The table below lists the volume per atom, formation energy and density of 11 crystals that contain chlorine, calculated with PET-OMAD-S in UPET 0.3.1. No calculation is behind the mean atomic mass. It is fixed by the formula.

| crystal | structure | volume per atom (Å³) | mean atomic mass (u) | formation energy (eV/atom) | density (g/cm³) |
|---|---|---|---|---|---|
| Rb2TiCl6 | Fm-3m | 27.0 | 47.94 | -1.87 | 3.0 |
| LiCl | zinc blende | 20.1 | 21.20 | -1.85 | 1.8 |
| Rb2TlSbCl6 | Fm-3m | 34.7 | 70.98 | -1.35 | 3.4 |
| Li4BrCl3 | Cmmm | 17.2 | 26.75 | -1.81 | 2.6 |
| Li4ICl3 | Pm-3m | 19.1 | 32.63 | -1.67 | 2.8 |
| K2InAgCl6 | Fm-3m | 27.0 | 51.36 | -1.36 | 3.2 |
| LiCl | wurtzite | 20.1 | 21.20 | -1.86 | 1.8 |
| Ag2AuCl3 | P-3m1 | 20.2 | 86.51 | -0.19 | 7.1 |
| Mg4AsNCl2 | I-4m2 | 17.6 | 32.13 | -1.00 | 3.0 |
| LiCuCl2 | Pmn2_1 | 19.2 | 35.35 | -1.13 | 3.1 |
| NaAgCl2 | Amm2 | 22.0 | 50.44 | -1.08 | 3.8 |

Where mean atomic mass is higher, density is usually higher too. Against the tendency, Rb2TiCl6 shows a higher mean atomic mass than LiCuCl2 (47.94 u vs. 35.35 u), while its density is lower (3.0 g/cm³ vs. 3.1 g/cm³).

Volume per atom explains the result: 27.0 Å³ for Rb2TiCl6 against 19.2 Å³ for LiCuCl2. This more than offsets the heavier atoms of Rb2TiCl6 and makes it the less dense crystal. Averaged over the 3 crystals that contain silver, the density is 4.7 g/cm³, against 2.7 g/cm³ for the rest.